**Films with (11-20) faces compared by work function and density of states near the Fermi level**

For 10 films with (11-20) faces, we calculated the work function and density of states near the Fermi level with revPBE, using SIESTA. The results are collected in the table that follows. The crystal structures used here had been relaxed beforehand with a different method, PBE.

```
crystal            crystal structure   film  work function (eV)  DOS within 0.2 eV of the Fermi level (states/eV per atom)
CoRh(11-20)                  WC type  4.0 Å                 4.0                                                        1.3
TaNbMo3(11-20)                   R3m  6.8 Å                 4.2                                                        1.1
CoPtSeO(11-20)                   R3m  4.7 Å                 4.6                                                        1.0
FePd(11-20)                     R-3m  9.5 Å                 4.0                                                        0.9
ZrTiGe2(11-20)                  R-3m  3.8 Å                 4.0                                                        0.9
ZrMoN2(11-20)                  P-6m2  3.7 Å                 2.6                                                        0.7
VMnN2(11-20)                    R-3m  7.2 Å                 3.8                                                        0.6
HfCdAu2Sn2(11-20)                R3m  9.2 Å                 4.1                                                        0.5
Al3CuIr(11-20)                  P3m1  8.4 Å                 4.4                                                        0.4
Si2GeC(11-20)                    R3m  5.2 Å                 4.6                                                        0.3
```

The density of states near the Fermi level ranges from 0.3 states/eV per atom for Si2GeC(11-20) up to 1.3 states/eV per atom for CoRh(11-20). There is no evident pattern connecting the work function with the density of states near the Fermi level among these crystals.